## A table of change in volume per atom and density of states near the Fermi level for point defects in crystals that contain carbon

Using VASP 6.6.1 with PBEsol, I calculated the change in volume per atom and density of states near the Fermi level of 9 point defects in crystals that contain carbon, and these are the values.

| crystal | crystal structure | defect | change in volume (%) | DOS within 0.4 eV of the Fermi level (states/eV per atom) |
|---|---|---|---|---|
| Si2GeC | Cm | 8.33% Ga | 0.5 | 0.146 |
| TiC | rock salt | Sc-doped, cell of 32 atoms | 1.3 | 0.164 |
| Si4C | I-4m2 | 6.25% Sb | 3.1 | 0.164 |
| Al2CS | R3m | 14.3% P | 0.2 | 0.180 |
| Hf2CN | R-3m | 12.5% Sn | 1.3 | 0.278 |
| TiTa2C3 | P-3m1 | S-doped, cell of 24 atoms | 3.8 | 0.330 |
| ZrNb2C3 | P-3m1 | 16.7% O | 0.2 | 0.335 |
| Ti2W2SiC3 | P-3m1 | 25% Nb | 0.8 | 0.373 |
| CrMoC2 | P6_3/mmc | Nb-doped, cell of 32 atoms | 2.2 | 0.569 |

There is no clear pattern connecting the change in volume per atom with the density of states near the Fermi level in these data. S-doped TiTa2C3 and ZrNb2C3 with 16.7% O have nearly the same density of states near the Fermi level (0.330 states/eV per atom and 0.335 states/eV per atom) but clearly different changes in volume per atom (3.8 % and 0.2 %).